We calculated the volume per atom, density and formation energy of 7 crystals that contain hafnium at the PBEsol level with SIESTA 5.4.2. The values are listed in the table below. Unlike the other columns, the mean atomic mass is obtained from the formula alone and not from the calculations.

| crystal | structure | volume per atom (Å³) | mean atomic mass (u) | density (g/cm³) | formation energy (eV/atom) |
|---|---|---|---|---|---|
| Hf2SiGeO8 | I-4 | 9.967 | 49 | 8.1 | -2.986 |
| Hf3WO8 | P1 | 11.099 | 71 | 10.6 | -3.167 |
| Hf3TiCN3 | I4mm | 11.208 | 80 | 11.8 | -1.923 |
| HfNb5C5 | Cm | 12.220 | 64 | 8.7 | -0.784 |
| HfTi2TaSi8 | Pm | 14.633 | 57 | 6.4 | -0.601 |
| HfNiSiGe | Pm | 15.328 | 84 | 9.2 | -0.403 |
| HfTiNb2Ge8 | C222 | 16.312 | 83 | 8.4 | -0.455 |

The values of volume per atom span the interval between 9.967 Å³, for Hf2SiGeO8, and 16.312 Å³, for HfTiNb2Ge8. On the whole, the formation energy tends to be higher where the volume per atom is larger.

The trend does not hold for Hf3WO8 and Hf2SiGeO8. The volume per atom is larger for Hf3WO8 (11.099 Å³) than for Hf2SiGeO8 (9.967 Å³), but the formation energy of Hf3WO8, -3.167 eV/atom, is lower than the -2.986 eV/atom of Hf2SiGeO8. Hf3WO8 (11.099 Å³) and Hf3TiCN3 (11.208 Å³) differ little in volume per atom. Their formation energies, -3.167 eV/atom and -1.923 eV/atom, are however clearly distinct.